The table below lists the elastic constant C13, maximum zone-centre phonon frequency without LO shift and Young's modulus of 13 crystals of space group P4/mmm, all calculated with PET-OMat-S in UPET 0.3.1.

| crystal | C13 (GPa) | max. phonon at Γ, no LO shift (cm⁻¹) | Young's modulus (GPa) |
|---|---|---|---|
| Hf2CN | 105.75 | 555 | 426.1 |
| Mn2Cr2C | 56.97 | 786 | 313.5 |
| Fe2Ni9Pt | 149.04 | 277 | 234.8 |
| Fe4CoNi5 | 139.24 | 283 | 220.8 |
| Sr2MnCrO6 | 104.08 | 524 | 208.6 |
| Fe4CoPd5 | 108.31 | 236 | 191.3 |
| CuIr | 187.26 | 236 | 179.5 |
| LaCrSO2 | 27.34 | 460 | 174.2 |
| TiCu2W | 133.99 | 236 | 157.4 |
| TiAl | 90.26 | 290 | 157.0 |
| MgHf2IN3 | 41.62 | 684 | 152.3 |
| Al4Ni3Ag | 115.81 | 352 | 147.2 |
| InNiAu2 | 115.16 | 163 | 79.5 |

Of all entries, Mn2Cr2C shows the highest maximum zone-centre phonon frequency without LO shift and InNiAu2 the lowest. On the whole, the elastic constant C13 is lower where the maximum zone-centre phonon frequency without LO shift is higher, although the trend is not strict. Among the departures from this tendency is Fe2Ni9Pt. Its maximum zone-centre phonon frequency without LO shift of 277 cm⁻¹ exceeds the 163 cm⁻¹ of InNiAu2, whereas its elastic constant C13 (149.04 GPa) is higher than the 115.16 GPa found for InNiAu2. Likewise, Fe4CoNi5 has a higher maximum zone-centre phonon frequency without LO shift than Fe4CoPd5 (283 cm⁻¹ and 236 cm⁻¹, respectively), but the elastic constant C13 of Fe4CoNi5 is higher: 139.24 GPa, compared with 108.31 GPa for Fe4CoPd5. The mean maximum zone-centre phonon frequency without LO shift is 590 cm⁻¹ among the 3 crystals that contain chromium and 331 cm⁻¹ among the remaining ones.

It should be kept in mind that such calculations say nothing about whether every one of these crystals can be synthesised. Some are known only on paper.